Electron affinity, minimum direct gap and ionisation energy for a set of films that contain tellurium

What follows is a table of 9 films that contain tellurium with their electron affinity, minimum direct gap and ionisation energy, each value calculated with PBE+D3(BJ) in GPAW. For the structures, I took the ones previously relaxed with PBE.

```
crystal          crystal structure    film  electron affinity (eV)  minimum direct gap (eV)  ionisation energy (eV)
MgTe(10-10)               wurtzite  12.0 Å                     3.4                     2.43                    5.82
MgCd2Te3(11-20)               P3m1   4.6 Å                     3.1                     2.41                    5.55
ZnCdTe2(11-20)                P3m1   4.5 Å                     3.2                     2.38                    5.62
ZnBeTeS(11-20)                 R3m   5.9 Å                     3.5                     1.89                    5.44
CdTe(11-20)               wurtzite   9.4 Å                     3.8                     1.64                    5.42
ZnTe(110)              zinc blende  10.9 Å                     3.6                     1.61                    5.21
Sb4Te3Se3(010)                C2/m   8.3 Å                     3.7                     1.16                    4.79
MgTe2(111)                    Pa-3  12.3 Å                     4.8                     0.68                    5.52
Hg3TeSe2(010)                 Imm2   6.8 Å                     4.5                     0.57                    5.08
```

The ionisation energy follows the minimum direct gap fairly well, in the sense that crystals whose minimum direct gap is larger mostly have a higher ionisation energy too. CdTe(11-20) and MgTe2(111) go against the trend. With a minimum direct gap of 1.64 eV, CdTe(11-20) lies above MgTe2(111) at 0.68 eV, while its ionisation energy is lower, at 5.42 eV against 5.52 eV. No crystal in the table has an ionisation energy above that of MgTe(10-10), which is 5.82 eV, or below that of Sb4Te3Se3(010), which is 4.79 eV. The mean ionisation energy is 5.63 eV for the 3 crystals that contain magnesium and 5.26 eV for all the others.